The table below covers 9 crystals of space group Pmn2_1. The formation energy, longitudinal speed of sound and Young's modulus in it were calculated with PBEsol, using VASP. The mean atomic mass isn't something we calculated. It follows directly from the formula.

| crystal | formation energy (eV/atom) | mean atomic mass (u) | longitudinal speed of sound (km/s) | Young's modulus (GPa) |
|---|---|---|---|---|
| Pb2SeS | -0.5358 | 131 | 3.42 | 75.9 |
| RuSbAs | -0.3166 | 99 | 5.60 | 236.4 |
| PdPtSi2 | -0.6932 | 89 | 5.32 | 199.6 |
| ZnNiAs2Te2 | -0.0545 | 88 | 3.60 | 48.5 |
| Ga2SbAs | -0.1955 | 84 | 4.38 | 87.8 |
| AlGa2SbAs2 | -0.2569 | 73 | 4.78 | 93.2 |
| AlCuSe2 | -0.5308 | 62 | 4.61 | 69.2 |
| Cr2AsP | -0.4139 | 52 | 7.21 | 301.1 |
| GaAlN2 | -1.0687 | 31 | 8.56 | 285.4 |

The Young's modulus spans from 48.5 GPa for ZnNiAs2Te2 up to 301.1 GPa for Cr2AsP. A crystal with a higher longitudinal speed of sound here usually also has a higher Young's modulus, though it isn't a strict rule. Not every crystal fits, though. ZnNiAs2Te2 has a longitudinal speed of sound of 3.60 km/s against 3.42 km/s for Pb2SeS, but its Young's modulus, at 48.5 GPa, is lower than the 75.9 GPa of Pb2SeS.